### Calculated ionisation energy, electron affinity, surface energy and minimum direct gap for films with (100) faces

I ran PBE calculations in GPAW for 10 films with (100) faces and collected their ionisation energy, electron affinity, surface energy and minimum direct gap in the table below.

| crystal | crystal structure | film | ionisation energy (eV) | electron affinity (eV) | surface energy (J/m²) | minimum direct gap (eV) |
|---|---|---|---|---|---|---|
| SrCaH4(100) | Pmn2_1 | 7.5 Å | 4.3 | 1.22 | 0.540 | 3.3 |
| KMgSb(100) | P4/nmm | 9.7 Å | 3.6 | 2.58 | 0.411 | 1.0 |
| ScAlN2(100) | C2/m | 13.1 Å | 4.1 | 2.97 | 1.036 | 1.1 |
| CaMgH4(100) | P2_1/m | 11.5 Å | 5.8 | 3.19 | 0.699 | 2.9 |
| MgTiO3(100) | C2/m | 6.3 Å | 7.6 | 3.56 | 0.227 | 4.2 |
| Cd2HgTe3(100) | I-4m2 | 9.4 Å | 5.2 | 4.15 | 0.168 | 1.1 |
| Al5AsP4(100) | I-4 | 17.6 Å | 5.1 | 4.56 | 1.454 | 1.0 |
| HfTiO4(100) | P-42_1m | 9.5 Å | 7.6 | 4.58 | 0.844 | 3.0 |
| NbVO5(100) | Pmn2_1 | 9.3 Å | 6.7 | 5.08 | 0.555 | 1.8 |
| TiO2(100) | rutile | 11.6 Å | 7.6 | 5.55 | 0.645 | 2.1 |

Of all entries, TiO2(100) shows the largest electron affinity (5.55 eV), while SrCaH4(100) shows the smallest electron affinity (1.22 eV). Ionisation energy and electron affinity broadly move together. Most crystals with a higher ionisation energy also have a larger electron affinity. One exception is CaMgH4(100): its ionisation energy is higher than that of Al5AsP4(100) (5.8 eV against 5.1 eV), yet its electron affinity is smaller (3.19 eV against 4.56 eV). Crystals that contain oxygen (4 of them) average 4.69 eV in electron affinity, while the remaining ones average 3.11 eV.